**Computed minimum optical phonon frequency and bulk modulus for a set of crystals of four elements**

We report the minimum optical phonon frequency and bulk modulus of 11 crystals of four elements. Every value results from a calculation with PET-OMAD-S in UPET 0.3.1.

```
crystal      structure  min. optical phonon at Γ (cm⁻¹)  bulk modulus (GPa)
YSc3Al2N6           Cm                              123                 144
V2AlGaO8           P-1                              122                 157
CaZnC2O6           R-3                              122                  97
TaAlAgRu         F-43m                              109                 189
YSc3InN5          Imm2                              104                 185
YSc6GaN8            C2                               83                 193
Al3GaSb2As2       Fmm2                               72                  57
GaInAsP           Pmm2                               66                  64
Ga2In3As2P3       Imm2                               43                  64
SnPb2Te2S        P-3m1                               41                  47
Al3In3Sb5As         Pm                               30                  47
```

A higher bulk modulus mostly goes with a higher minimum optical phonon frequency in this set. YSc6GaN8 and YSc3Al2N6 illustrate a departure: the bulk modulus is 193 GPa for YSc6GaN8 and 144 GPa for YSc3Al2N6, but the minimum optical phonon frequency of YSc6GaN8 (83 cm⁻¹) is lower than that of YSc3Al2N6 (123 cm⁻¹). The trend also fails for YSc3InN5 relative to CaZnC2O6. For YSc3InN5 we obtain a bulk modulus of 185 GPa and a minimum optical phonon frequency of 104 cm⁻¹, and for CaZnC2O6 the values are 97 GPa and 122 cm⁻¹. Thus YSc3InN5 has the higher bulk modulus but the lower minimum optical phonon frequency. We split the table into the 4 crystals that contain arsenic and the others. Their mean minimum optical phonon frequency is 53 cm⁻¹ and 101 cm⁻¹, respectively.